Density and volume per atom of crystals of space group P4/mmm

Density and volume per atom, calculated with PBEsol in Quantum ESPRESSO, for 7 crystals of space group P4/mmm. Values are below. Mean atomic mass was taken from the chemical formula. No calculation involved.

| crystal | density (g/cm³) | mean atomic mass (u) | volume per atom (Å³) |
|---|---|---|---|
| Ca2TaAlO6 | 5.531 | 38.4 | 11.53 |
| NbVN2 | 7.440 | 43.0 | 9.59 |
| YBiCl6 | 2.846 | 63.8 | 37.23 |
| TaAl6W | 7.162 | 65.8 | 15.26 |
| Fe2CoPd | 9.487 | 69.3 | 12.12 |
| CsLiBr2 | 3.312 | 74.9 | 37.55 |
| ScPbSe2 | 7.016 | 102.5 | 24.26 |

- Density runs from 2.846 g/cm³ for YBiCl6 up to 9.487 g/cm³ for Fe2CoPd.
- As volume per atom goes up, density mostly goes down. A few rows do not fit.
- Compare TaAl6W and Ca2TaAlO6. TaAl6W has the larger volume per atom, 15.26 Å³ against 11.53 Å³. But its density is higher, 7.162 g/cm³ against 5.531 g/cm³.
- TaAl6W is the denser one. Its volume per atom is larger than that of Ca2TaAlO6. But its mean atomic mass is 65.8 u, against 38.4 u. Since density is mass over volume per atom, the heavier atoms decide it.